For 21 crystals that contain aluminium, the Debye temperature and longitudinal speed of sound given here were computed at the EAM level using LAMMPS 22 Jul 2025.

```json
[
  {"crystal": "AlNiCu2", "structure": "P3m1", "elastic Debye temperature (K)": 285.5, "longitudinal speed of sound (km/s)": 3.959},
  {"crystal": "AlNiCu3", "structure": "R3m", "elastic Debye temperature (K)": 287.2, "longitudinal speed of sound (km/s)": 4.123},
  {"crystal": "Al12AgAu3", "structure": "Im-3m", "elastic Debye temperature (K)": 257.6, "longitudinal speed of sound (km/s)": 4.419},
  {"crystal": "Al2Ni5Pt", "structure": "I4/mmm", "elastic Debye temperature (K)": 305.9, "longitudinal speed of sound (km/s)": 4.472},
  {"crystal": "AlCu2Ag", "structure": "Pm", "elastic Debye temperature (K)": 283.7, "longitudinal speed of sound (km/s)": 4.649},
  {"crystal": "Zr2TiAl", "structure": "P4/mmm", "elastic Debye temperature (K)": 254.8, "longitudinal speed of sound (km/s)": 4.764},
  {"crystal": "Al5Ag3", "structure": "P4/mmm", "elastic Debye temperature (K)": 294.7, "longitudinal speed of sound (km/s)": 4.950},
  {"crystal": "ZrAlAg", "structure": "Imma", "elastic Debye temperature (K)": 288.5, "longitudinal speed of sound (km/s)": 4.976},
  {"crystal": "Al2Cu2Ag", "structure": "R3m", "elastic Debye temperature (K)": 317.1, "longitudinal speed of sound (km/s)": 4.996},
  {"crystal": "AlMo2", "structure": "fluorite", "elastic Debye temperature (K)": 277.5, "longitudinal speed of sound (km/s)": 5.407},
  {"crystal": "AlWMo2", "structure": "Imm2", "elastic Debye temperature (K)": 377.9, "longitudinal speed of sound (km/s)": 5.510},
  {"crystal": "AlMo3", "structure": "Immm", "elastic Debye temperature (K)": 409.0, "longitudinal speed of sound (km/s)": 5.798},
  {"crystal": "AlFe2Co3", "structure": "P-3m1", "elastic Debye temperature (K)": 437.4, "longitudinal speed of sound (km/s)": 5.841},
  {"crystal": "Al3Cu4", "structure": "C2/m", "elastic Debye temperature (K)": 422.9, "longitudinal speed of sound (km/s)": 5.960},
  {"crystal": "Al5Ni", "structure": "P4/mmm", "elastic Debye temperature (K)": 402.3, "longitudinal speed of sound (km/s)": 6.001},
  {"crystal": "AlPtMo6", "structure": "P-4m2", "elastic Debye temperature (K)": 418.4, "longitudinal speed of sound (km/s)": 6.017},
  {"crystal": "Al5Ni", "structure": "P2/m", "elastic Debye temperature (K)": 433.1, "longitudinal speed of sound (km/s)": 6.342},
  {"crystal": "ZrAlFe4", "structure": "Pmma", "elastic Debye temperature (K)": 475.5, "longitudinal speed of sound (km/s)": 6.369},
  {"crystal": "Al5Cu", "structure": "P2/m", "elastic Debye temperature (K)": 426.9, "longitudinal speed of sound (km/s)": 6.381},
  {"crystal": "Al2CoNi", "structure": "P2_1", "elastic Debye temperature (K)": 515.0, "longitudinal speed of sound (km/s)": 6.732},
  {"crystal": "AlCo", "structure": "CsCl type", "elastic Debye temperature (K)": 600.2, "longitudinal speed of sound (km/s)": 6.772}
]
```

The Debye temperatures range from 254.8 K for Zr2TiAl to 600.2 K for AlCo. There is a general tendency for the Debye temperature to increase along with the longitudinal speed of sound, with some departures from it. AlMo2 and Al2Ni5Pt run counter to this tendency. AlMo2 has the higher longitudinal speed of sound of the two, 5.407 km/s against 4.472 km/s, but a lower Debye temperature, 277.5 K against 305.9 K. For the 3 entries that contain cobalt, the Debye temperature averages 517.5 K. The corresponding mean for the other entries is 345.5 K.